This entry gives longitudinal speed of sound, volume per atom, transverse speed of sound and density for 11 elemental crystals. The values come from r2SCAN+rVV10 calculations in VASP 6.6.1.

| crystal | structure | longitudinal speed of sound (km/s) | volume per atom (Å³) | transverse speed of sound (km/s) | density (g/cm³) |
|---|---|---|---|---|---|
| Pb | diamond | 2.308 | 40.903 | 1.1 | 8.41 |
| Au | fcc | 3.197 | 17.357 | 1.1 | 18.84 |
| Sn | diamond | 3.737 | 34.904 | 2.1 | 5.65 |
| As | Pm-3m | 4.820 | 19.722 | 2.7 | 6.31 |
| Cu | fcc | 5.223 | 11.354 | 2.5 | 9.29 |
| Ge | diamond | 5.294 | 22.760 | 3.2 | 5.30 |
| Os | hcp | 6.017 | 13.996 | 3.5 | 22.57 |
| Ni | hcp | 6.073 | 10.454 | 3.2 | 9.32 |
| Si | P6_3/mmc | 9.021 | 20.021 | 5.4 | 2.33 |
| Si | diamond | 9.047 | 20.028 | 5.4 | 2.33 |
| C | diamond | 18.323 | 5.640 | 12.5 | 3.54 |

There is a tendency here. Crystals with a higher longitudinal speed of sound usually have a higher transverse speed of sound. Cu goes against this: its longitudinal speed of sound is higher than that of As (5.223 km/s against 4.820 km/s), yet its transverse speed of sound is lower (2.5 km/s against 2.7 km/s).